# Calculated distance to the site's neighbours and substitution energy for hafnium-doped crystals

I ran r2SCAN calculations in the unnamed plane-wave code for 11 hafnium-doped crystals, and the table gives the resulting distance to the site's neighbours and substitution energy.

| crystal | crystal structure | defect | mean distance to neighbours (Å) | substitution energy (eV) |
|---|---|---|---|---|
| Pa | fcc | Hf-doped, cell of 27 atoms | 3.26 | 0.220 |
| InSb | Cmcm | Hf-doped, cell of 24 atoms | 3.15 | 0.139 |
| Ta3Au | Pm-3n | Hf-doped, cell of 32 atoms | 3.06 | -0.387 |
| Y5Si3 | P6_3/mcm | Hf-doped, cell of 32 atoms | 2.98 | 0.586 |
| Ti2Pd | I4/mmm | Hf-doped, cell of 27 atoms | 2.97 | 0.095 |
| TiCr2 | cubic Laves | Hf-doped, cell of 24 atoms | 2.89 | 0.149 |
| TiCo2 | cubic Laves | Hf-doped, cell of 24 atoms | 2.81 | -0.148 |
| TiAlCu2 | Heusler | Hf-doped, cell of 32 atoms | 2.66 | 0.000 |
| CaF2 | fluorite | Hf-doped, cell of 24 atoms | 2.33 | 5.416 |
| Zr5Al2C3 | R-3m | Hf-doped, cell of 30 atoms | 2.27 | -0.032 |
| LaLuF6 | P2/m | Hf-doped, cell of 32 atoms | 2.22 | 3.595 |

I could not see any clear link between the distance to the site's neighbours and the substitution energy in these results. These were neutral defects, and the energies assumed atoms exchanged with the pure elements.